**Values of formation energy and mean nearest-neighbour distance for crystals of space group Cmcm**

The table lists the formation energy and mean nearest-neighbour distance of 8 crystals of space group Cmcm, calculated with PET-OMat-S in UPET.

| crystal | formation energy (eV/atom) | mean nearest-neighbour distance (Å) |
|---|---|---|
| MnGa6 | −0.03 | 2.5431 |
| NiAgAu2Sn2 | −0.10 | 2.7395 |
| ScCrGe2 | −0.16 | 2.4714 |
| YCrGe2 | −0.30 | 2.5848 |
| ScRe2SiC | −0.35 | 2.1792 |
| LaCrGe2 | −0.42 | 2.6896 |
| ScGe | −0.83 | 2.7080 |
| Zr2NbN3 | −1.53 | 2.2425 |

The mean nearest-neighbour distance of NiAgAu2Sn2, 2.7395 Å, is the largest in the table, and that of ScRe2SiC, 2.1792 Å, is the smallest. No clear relation between formation energy and mean nearest-neighbour distance emerges from the table. The mean nearest-neighbour distance increases at each step of the series ScCrGe2 2.4714 Å, YCrGe2 2.5848 Å, LaCrGe2 2.6896 Å, where a single element moves down its group.